## Densities of states near the Fermi level of crystals that contain ruthenium from calculation

For 14 crystals that contain ruthenium I calculated the densities of states near the Fermi level with PBEsol, running the calculations in Quantum ESPRESSO. The results are in the table that follows. The crystal structures used here had already been relaxed with PBE. The mean atomic mass is given by the formula and does not depend on the calculations.

| crystal | structure | DOS within 0.2 eV of the Fermi level (states/eV per atom) | mean atomic mass (u) |
|---|---|---|---|
| NiIrRu | P3m1 | 1.413 | 117 |
| MnNi3Pt3Ru | P4mm | 1.284 | 115 |
| TiTaRu2 | P4/mmm | 0.822 | 108 |
| TaAlAgRu | F-43m | 0.950 | 104 |
| PtRuSiGe | P4mm | 0.405 | 99 |
| NbAlAgRu | F-43m | 1.018 | 82 |
| Ni2Ru2SiGe | P-6m2 | 0.793 | 70 |
| Cr6IrRuN2 | P4/mmm | 1.265 | 63 |
| CoPtRuSi6 | Imm2 | 0.371 | 58 |
| Al3NiRhRu | P4mm | 0.283 | 57 |
| KLaRu2O6 | P4/mmm | 0.716 | 48 |
| Sr2ZrRuO6 | I4/m | 0.270 | 46 |
| RuO2 | rutile | 0.592 | 44 |
| CoNiRuSi6 | I4mm | 0.395 | 43 |

The highest density of states near the Fermi level in the table belongs to NiIrRu, at 1.413 states/eV per atom, and the lowest to Sr2ZrRuO6, at 0.270 states/eV per atom. On the whole, the mean atomic mass is higher where the density of states near the Fermi level is higher, though not in every case. The tendency does not hold for Cr6IrRuN2 and TiTaRu2. The density of states near the Fermi level of Cr6IrRuN2 is 1.265 states/eV per atom and that of TiTaRu2 is 0.822 states/eV per atom, but the mean atomic mass of Cr6IrRuN2, 63 u, is lower than the 108 u of TiTaRu2. The same kind of exception occurs with RuO2 and CoPtRuSi6. Although RuO2 has a higher density of states near the Fermi level (0.592 states/eV per atom, versus 0.371 states/eV per atom for CoPtRuSi6), its mean atomic mass is lower, namely 44 u versus 58 u. MnNi3Pt3Ru and Cr6IrRuN2 have nearly the same density of states near the Fermi level, 1.284 states/eV per atom and 1.265 states/eV per atom, but clearly different mean atomic masses: 115 u and 63 u. The 4 crystals that contain silicon have a mean density of states near the Fermi level of 0.491 states/eV per atom, the others one of 0.861 states/eV per atom.